## Elastic constant C13, bulk modulus and maximum zone-centre phonon frequency without LO shift of crystals that contain indium

The table below gives the elastic constant C13, bulk modulus and maximum zone-centre phonon frequency without LO shift of 16 crystals that contain indium. All values were obtained from PET-OMat-S calculations carried out in UPET.

```
crystal       structure  C13 (GPa)  bulk modulus (GPa)  max. phonon at Γ, no LO shift (cm⁻¹)
YInN2            P4/mmm      90.37                 148                                454.18
TiZnIn2N4         P-6m2      72.75                 134                                544.78
Ga3In4N7            R3m      69.95                 133                                643.22
ScInN2            P-4m2     103.38                 126                                567.02
In5C3N           P6_3mc      52.49                  94                                539.13
Al5In2Sb2As5        R3m      30.87                  56                                357.17
Al2In5Sb2P5         R3m      30.09                  54                                421.32
In3Ag2            P-3m1      42.81                  53                                145.22
AlGa2In3As6        P3m1      25.31                  52                                339.05
Al2In4Sb3P3        P3m1      26.50                  49                                418.08
Ga3In3Sb2As4       P3m1      26.17                  47                                233.99
Al4InSb5            R3m      23.19                  45                                314.21
AlIn7Sb5P3         P3m1      24.85                  43                                395.27
InCuSn2           P-3m1      36.85                  42                                153.86
InBi             P4/nmm      33.17                  39                                128.80
BaSrIn4Bi4        P-3m1      17.51                  29                                155.78
```

Broadly speaking, the bulk modulus follows the maximum zone-centre phonon frequency without LO shift: where one is higher, the other is usually higher. The comparison of AlIn7Sb5P3 with In3Ag2 runs counter to this trend. Although AlIn7Sb5P3 has the higher maximum zone-centre phonon frequency without LO shift of the two (395.27 cm⁻¹ against 145.22 cm⁻¹), its bulk modulus is lower (43 GPa against 53 GPa).